### Table of minimum optical phonon frequency, shear modulus, elastic constant C44 and elastic constant C12 for crystals of space group F-43m

Using SevenNet 0.13.0 with SevenNet-l3i5, the minimum optical phonon frequency, shear modulus, elastic constant C44 and elastic constant C12 were computed for 13 crystals of space group F-43m. The table below summarises the results.

| crystal | min. optical phonon at Γ (cm⁻¹) | shear modulus (GPa) | C44 (GPa) | C12 (GPa) |
|---|---|---|---|---|
| CsRbTiCl6 | 31.82 | 4.10 | 5.20 | 7.6 |
| In5CuSe8 | 27.49 | 13.65 | 24.41 | 48.9 |
| NbMnGaCo | 40.64 | 17.60 | 29.84 | 130.7 |
| ZrSiO4 | 52.36 | 19.10 | 25.21 | 94.4 |
| V4AlTe8 | 47.17 | 19.22 | 23.83 | 33.3 |
| SnSiO4 | -116.14 | 21.03 | 32.56 | 91.1 |
| MgAl4SnO8 | 153.60 | 29.95 | 24.67 | 139.4 |
| SrTiGaIr | 103.30 | 31.84 | 44.31 | 106.6 |
| YCu4Au | 72.05 | 38.20 | 42.58 | 100.8 |
| TaAlWMo | 115.20 | 44.24 | 79.70 | 225.4 |
| MgZnIn4O8 | 77.78 | 55.88 | 66.56 | 108.3 |
| BaSrHfTiO6 | -36.31 | 93.64 | 89.37 | 95.3 |
| TaCo4Mo | 54.46 | 94.14 | 110.80 | 176.9 |

On the whole, where the minimum optical phonon frequency was higher, the elastic constant C12 was higher too. This tendency did not hold for V4AlTe8 and BaSrHfTiO6. Although V4AlTe8 had the higher minimum optical phonon frequency (47.17 cm⁻¹ against -36.31 cm⁻¹), its elastic constant C12 of 33.3 GPa was lower than the 95.3 GPa of BaSrHfTiO6. Averaged over the 3 crystals that contain aluminium, the minimum optical phonon frequency was 105.32 cm⁻¹, and over the remaining ones 30.74 cm⁻¹.

The phonon frequencies were listed in the table with imaginary modes given as negative numbers. Any such mode showed that the structure was not stable in this form. Whether every one of these crystals could be synthesised was not addressed by the calculations. Some were known only as hypothetical structures.